**Computed density, density of states near the Fermi level and volume per atom for crystals of space group P4mm**

For this table we took 11 crystals of space group P4mm and ran r2SCAN calculations in GPAW 26.7.0 to get their density, density of states near the Fermi level and volume per atom. The mean atomic mass was simply worked out from each formula and was not part of the calculated results.

| crystal | density (g/cm³) | DOS within 0.2 eV of the Fermi level (states/eV per atom) | mean atomic mass (u) | volume per atom (Å³) |
|---|---|---|---|---|
| KTiO3 | 3.018 | 0.49 | 27 | 14.85 |
| Cu3S2 | 5.544 | 0.65 | 51 | 15.26 |
| NaSr2SiCl | 2.003 | 0.23 | 52 | 43.41 |
| TiCu2Mo | 8.057 | 1.03 | 68 | 13.96 |
| Cu3Se2 | 6.856 | 0.53 | 70 | 16.89 |
| Al2CuIr | 9.356 | 0.39 | 77 | 13.74 |
| Cu3Te2 | 7.540 | 0.40 | 89 | 19.64 |
| Zr2TaWN2 | 10.770 | 0.80 | 96 | 14.78 |
| BaSn2AsP | 4.663 | 0.49 | 96 | 34.23 |
| TaCo3Ru3W | 13.463 | 0.78 | 106 | 13.02 |
| AlCoIrW | 14.548 | 0.35 | 115 | 13.18 |

Looking down the volume per atom column, NaSr2SiCl came out on top with 43.41 Å³, while TaCo3Ru3W was at the other end with 13.02 Å³. As a tendency rather than a strict rule, the crystals with the higher densities had the smaller volumes per atom.

Take Cu3Te2 and KTiO3. Cu3Te2 had a higher density (7.540 g/cm³ vs. 3.018 g/cm³) but a larger volume per atom (19.64 Å³ vs. 14.85 Å³), which went against the trend. The higher density of Cu3Te2 over KTiO3 came entirely from mass. Its atoms averaged 89 u, against 27 u for KTiO3, which more than made up for the larger volume per atom. Swapping one element for the next one down its group, as in Cu3S2 15.26 Å³, Cu3Se2 16.89 Å³, Cu3Te2 19.64 Å³, raised the volume per atom at each step.

These calculations could not show whether every one of these crystals can actually be made. Some exist only on paper.